For 19 point defects in crystals that contain calcium, the distance to the site's neighbours and change in volume per atom were calculated with MACE-MPA-0+D3(BJ), using MACE 0.3.16, and the results are collected in the following table.

| crystal | crystal structure | defect | mean distance to neighbours (Å) | change in volume (%) |
|---|---|---|---|---|
| SrCaF4 | R-3m | Ag-doped, −1.5% biaxial strain in the (0001) plane, cell of 24 atoms | 2.423 | 0.55 |
| CaC2 | C2/c | 6.25% N | 1.195 | -0.55 |
| CaCl2 | Pnnm | 6.25% S | 2.699 | -1.89 |
| Ca2Ga2O5 | Ima2 | S-doped, cell of 36 atoms | 2.251 | 4.78 |
| CaGe2O5 | P-1 | 5% Se | 2.376 | 4.48 |
| Ca3GeO | Pm-3m | As-doped, cell of 40 atoms | 3.383 | -0.46 |
| CaWO4 | I4_1/a | Ti-doped, cell of 24 atoms | 1.882 | -3.94 |
| CaCdO2 | P4/mmm | Ga-doped, +3.6% biaxial strain in the (001) plane, cell of 32 atoms | 2.141 | -0.71 |
| CsCaH3 | R-3m | Lu-doped, −1% biaxial strain in the (111) plane, cell of 35 atoms | 2.119 | -0.85 |
| CaMg4O5 | R-3m | 20% P | 2.615 | 14.68 |
| CaZrO3 | cubic perovskite | 25% Nb | 2.007 | -2.28 |
| CaGeN2 | I-42d | Sb-doped, cell of 32 atoms | 2.035 | 2.90 |
| CaV2O5 | Pmmn | N-doped, cell of 32 atoms | 1.625 | -0.02 |
| CaZn2P2 | C2/m | 25% Si, +1.5% biaxial strain in the (11-20) plane | 2.463 | 0.09 |
| CaMgO2 | R-3m | In-doped, cell of 28 atoms | 2.416 | 0.69 |
| Ca3SnO | Pm-3m | As-doped, cell of 40 atoms | 3.399 | -0.87 |
| Ca3P2O8 | R-3m | 12.5% Si | 1.639 | 0.94 |
| Ca2NCl | R-3m | O-doped, cell of 28 atoms | 2.443 | -1.25 |
| SrCa2F6 | I4/mmm | 25% In | 2.456 | 1.25 |

The change in volume per atom ranges from -3.94 % for Ti-doped CaWO4 to 14.68 % for CaMg4O5 with 20% P. No clear relation between the distance to the site's neighbours and the change in volume per atom can be seen in this table.